Below are calculated density of states at the Fermi level, bulk modulus, mean nearest-neighbour distance and Fermi velocity for 6 crystals that contain silicon. The values come from r2SCAN calculations run in the unnamed plane-wave code.

```
crystal           DOS at the Fermi level (states/eV per atom)  bulk modulus (GPa)  mean nearest-neighbour distance (Å)  mean Fermi velocity (×10⁵ m/s)
VSi (rock salt)                                          0.92              144.63                                 2.43                           4.037
NiSi2 (I4/mmm)                                           0.47              145.55                                 2.27                           7.108
CoSi2 (I4/mmm)                                           0.25              188.58                                 2.31                           7.709
CoSi2 (fluorite)                                         0.32              198.17                                 2.30                           7.895
SiSn (rock salt)                                         0.51               74.21                                 2.81                          13.064
SiGe (rock salt)                                         0.43               90.21                                 2.60                          14.064
```

A higher density of states at the Fermi level mostly goes with a lower bulk modulus. VSi has a higher density of states at the Fermi level than SiSn, 0.92 states/eV per atom against 0.51 states/eV per atom, but a higher bulk modulus, 144.63 GPa against 74.21 GPa. This runs against the trend. The density of states at the Fermi level ranges from 0.25 states/eV per atom for CoSi2 (I4/mmm) to 0.92 states/eV per atom for VSi.